### Crystals that contain zinc: longitudinal speed of sound, shear modulus and bulk modulus

For 6 crystals that contain zinc, the longitudinal speed of sound, shear modulus and bulk modulus were calculated with MACE-MPA-0 using MACE. The results are collected in the following table.

| crystal | structure | longitudinal speed of sound (km/s) | shear modulus (GPa) | bulk modulus (GPa) |
|---|---|---|---|---|
| ZrZn2Ga | P4/mmm | 5.454 | 72.49 | 117 |
| Ca3ZnO4 | Pm-3m | 7.207 | 69.80 | 111 |
| Zn5TeSeS3 | R3m | 4.401 | 24.30 | 57 |
| Zn2TeSe | R3m | 3.858 | 22.08 | 49 |
| ZnAg2SnS4 | Ama2 | 3.892 | 14.42 | 51 |
| ZnTl2SnS4 | C2/m | 2.616 | 13.45 | 24 |

- The crystals Ca3ZnO4 and ZnTl2SnS4 mark the two ends of the range in longitudinal speed of sound, with 7.207 km/s and 2.616 km/s, respectively.
- The data suggest that bulk modulus and longitudinal speed of sound are linked, in the sense that a higher longitudinal speed of sound is mostly found together with a higher bulk modulus.
- A counterexample is provided by ZrZn2Ga and Ca3ZnO4. The former has the higher bulk modulus, 117 GPa as opposed to 111 GPa, but the lower longitudinal speed of sound, 5.454 km/s as opposed to 7.207 km/s.
- Averaged over the 3 crystals that contain sulfur, the longitudinal speed of sound is 3.636 km/s. The average for the other crystals is 5.506 km/s.

Calculations of this kind do not show whether all of these crystals can be made. Some of them exist only on paper.